Consider 7 sheets that contain molybdenum. For each of them, band gap, mean nearest-neighbour distance, layer spacing and energy above the bulk were calculated with LDA, using CP2K 2026.2, and the results are collected in the table.

| crystal | form | band gap (eV) | mean nearest-neighbour distance (Å) | layer spacing (Å) | energy above the bulk (J/m²) |
|---|---|---|---|---|---|
| MoAsBr | 4 layers | 0.0 | 2.5461 | 6.430 | 0.75 |
| Mo2TeSe3 | 2 layers | 0.9 | 2.5415 | 6.590 | 0.25 |
| MoTeS | 4 layers | 0.0 | 2.5041 | 6.439 | 0.54 |
| ZrMoS4 | 2 layers | 0.0 | 2.4255 | 5.865 | 0.39 |
| MoS2 | 2 layers | 1.1 | 2.3855 | 5.933 | 0.38 |
| VMoS4 | 3 layers | 0.0 | 2.3306 | 5.832 | 0.43 |
| CoMoSe2S2 | 2 layers | 0.0 | 2.3019 | 5.834 | 0.40 |

If the rows are compared pairwise, the one with the larger mean nearest-neighbour distance usually also has the larger layer spacing. Compare MoAsBr with Mo2TeSe3. With 2.5461 Å against 2.5415 Å, MoAsBr has the larger mean nearest-neighbour distance, and still its layer spacing is smaller: 6.430 Å against 6.590 Å. Reading down the column, MoAsBr has the largest mean nearest-neighbour distance, 2.5461 Å, and CoMoSe2S2 the smallest, 2.3019 Å.